### Table of change in volume per atom and distance to the site's neighbours for point defects in crystals that contain tungsten

Change in volume per atom and distance to the site's neighbours were calculated for 7 point defects in crystals that contain tungsten with LDA in VASP 6.6.1 and are collected below.

```
crystal  crystal structure                                                                defect  change in volume (%)  mean distance to neighbours (Å)
TaWN2                 P3m1                                                                25% Mo                  0.14                           2.0437
W                      bcc                                                              6.25% Mo                 -0.18                           2.7178
WSe2              P6_3/mmc  As-doped, −0.5% biaxial strain in the (0001) plane, cell of 24 atoms                 -1.56                           2.5077
TaCo6W               P-6m2                   8.33% Ni, +0.75% biaxial strain in the (0001) plane                  0.16                           2.5079
WB2               P6_3/mmc                                                              12.5% Ga                 10.72                           2.1009
WMoN2                 P3m1                                                                25% Sn                  6.55                           2.6358
WMoS4                P-3m1                                                              12.5% Cl                  0.70                           2.5440
```

The table gives no clear link between change in volume per atom and distance to the site's neighbours. The largest change in volume per atom belongs to WB2 with 12.5% Ga (10.72 %) and the smallest to As-doped WSe2 (-1.56 %).